We calculated the volume per atom, density and minimum direct gap of 6 crystals of two elements with revM06, using VASP, and collect the values below.

```
crystal	volume per atom (Å³)	density (g/cm³)	minimum direct gap (eV)
Ca2C (antifluorite)	20.82	2.5	2.151
Mg2C (antifluorite)	12.96	2.6	3.978
YN (rock salt)	14.70	5.8	3.266
HgS (wurtzite)	26.23	7.4	1.818
HgTe (wurtzite)	35.21	7.7	1.376
HgSe (wurtzite)	29.53	7.9	1.246
```

The minimum direct gap spans from 1.246 eV for HgSe to 3.978 eV for Mg2C. In most pairs of crystals, the one with the larger volume per atom has the smaller minimum direct gap. Compare HgTe and HgSe: the volume per atom is 35.21 Å³ for HgTe and 29.53 Å³ for HgSe, while the minimum direct gap is 1.376 eV and 1.246 eV. Against the tendency, the minimum direct gap of HgTe is larger. Each step in HgS 1.818 eV, HgSe 1.246 eV, HgTe 1.376 eV takes one element one period further down its group, yet the minimum direct gap goes up at some steps and down at others. Among the 3 crystals that contain mercury, the minimum direct gap averages 1.480 eV. Outside this group the average is 3.132 eV.